# Results for point defects in crystals that contain antimony: change in volume per atom and distance to the site's neighbours

This table covers 10 point defects in crystals that contain antimony. Their change in volume per atom and distance to the site's neighbours come from PBEsol calculations run in VASP 6.6.1.

| crystal | crystal structure | defect | change in volume (%) | mean distance to neighbours (Å) |
|---|---|---|---|---|
| WSb2O6 | P-1 | N-doped, cell of 36 atoms | -0.5 | 1.800 |
| Ga2In4Sb3P3 | P3m1 | 16.7% Ti | -0.1 | 2.504 |
| InPd2Sb | P4/mmm | 25% Al | -3.0 | 2.620 |
| GaSb | Cmc2_1 | 25% Sn, −1% biaxial strain in the (10-10) plane | -0.4 | 2.633 |
| Ga2SbP | R3m | 7.14% Cd | 0.7 | 2.633 |
| InSb | wurtzite | As-doped, cell of 36 atoms | -1.2 | 2.679 |
| In3Bi2Sb | P3m1 | 8.33% Ge | -0.6 | 2.776 |
| Ag3Sb | Pmm2 | 4.17% Mg | 0.5 | 3.003 |
| Cd6SnSb | P4/mmm | Al-doped, cell of 32 atoms | -1.2 | 3.029 |
| Ca4Sb2Se | P-6m2 | 12.5% Sn | -0.1 | 3.079 |

The change in volume per atom and the distance to the site's neighbours vary here without an evident connection. Of the crystals listed, 4 contain indium. Their mean change in volume per atom is -1.2 %, while that of the others is -0.2 %. At 0.7 %, the change in volume per atom of Ga2SbP with 7.14% Cd is the largest in the set, and at -3.0 %, that of InPd2Sb with 25% Al is the smallest.